We calculated the band gap and lattice parameter a of 12 crystals of space group R-3m that contain nitrogen with PBEsol, using CP2K. The results are collected in the table. The mean atomic mass in the table is not a result of the calculations. It follows directly from the formula. Keep in mind that PBEsol usually gives band gaps smaller than those found in measurements.

| crystal | band gap (eV) | mean atomic mass (u) | a (Å) |
|---|---|---|---|
| Ca2BrN | 2.61 | 43.5 | 3.683 |
| MgGeN2 | 2.07 | 31.2 | 3.002 |
| KN3 | 4.29 | 20.3 | 4.160 |
| ZrNbN2 | 0.00 | 53.0 | 3.174 |
| ZrTiN2 | 0.00 | 41.8 | 3.109 |
| NaN3 | 3.91 | 16.3 | 3.691 |
| Ta2Nb3N5 | 0.00 | 71.1 | 3.094 |
| RbN3 | 4.07 | 31.9 | 4.479 |
| LiN3 | 3.57 | 12.2 | 3.252 |
| ZrRuN2 | 0.42 | 55.1 | 3.305 |
| TiWN2 | 0.00 | 64.9 | 2.981 |
| Ba2N | 0.00 | 96.2 | 3.997 |

On the whole, a larger band gap goes together with a lower mean atomic mass in this table. The tendency does not hold for ZrRuN2 and ZrTiN2. With 0.42 eV against 0.00 eV, ZrRuN2 has the larger band gap, but with 55.1 u against 41.8 u, its mean atomic mass is higher. KN3 and LiN3 form a further exception. Of the two, KN3 has the larger band gap, 4.29 eV versus 3.57 eV for LiN3. Its mean atomic mass, however, is higher: 20.3 u for KN3 and 12.2 u for LiN3. The 3 crystals that contain zirconium have a mean band gap of 0.14 eV. For the others, the mean is 2.28 eV.